# The density, maximum zone-centre phonon frequency without LO shift and formation energy of crystals of space group Pmmm

The table below holds 7 crystals of space group Pmmm. Its columns give the density, maximum zone-centre phonon frequency without LO shift and formation energy. The values come from calculations with MACE-MPA-0 in MACE. The column for mean atomic mass comes from the chemical formula alone.

```
crystal	density (g/cm³)	max. phonon at Γ, no LO shift (cm⁻¹)	formation energy (eV/atom)	mean atomic mass (u)
Ta3Nb5	11.418	204	-0.005	125.92
Fe2Co3Pt3	13.691	221	-0.148	109.22
HfTaSi2	10.405	363	-0.308	103.90
Mn3Al2Co3N2	6.589	576	-0.389	42.36
CaCuTeO	4.439	345	-0.793	61.81
CaCuSeO	4.408	364	-1.123	49.65
CaCuSO	3.767	424	-1.285	37.92
```

A higher mean atomic mass usually means a lower maximum zone-centre phonon frequency without LO shift in this table. The link is a tendency, not an exact one. An exception appears with HfTaSi2 and CaCuTeO. Of the two, HfTaSi2 has the higher mean atomic mass: 103.90 u versus 61.81 u. Its maximum zone-centre phonon frequency without LO shift, however, is higher: 363 cm⁻¹ versus 345 cm⁻¹. The highest maximum zone-centre phonon frequency without LO shift in the table is that of Mn3Al2Co3N2. The lowest is that of Ta3Nb5. Down one group, in the series CaCuSO 424 cm⁻¹, CaCuSeO 364 cm⁻¹, CaCuTeO 345 cm⁻¹, the maximum zone-centre phonon frequency without LO shift decreases steadily.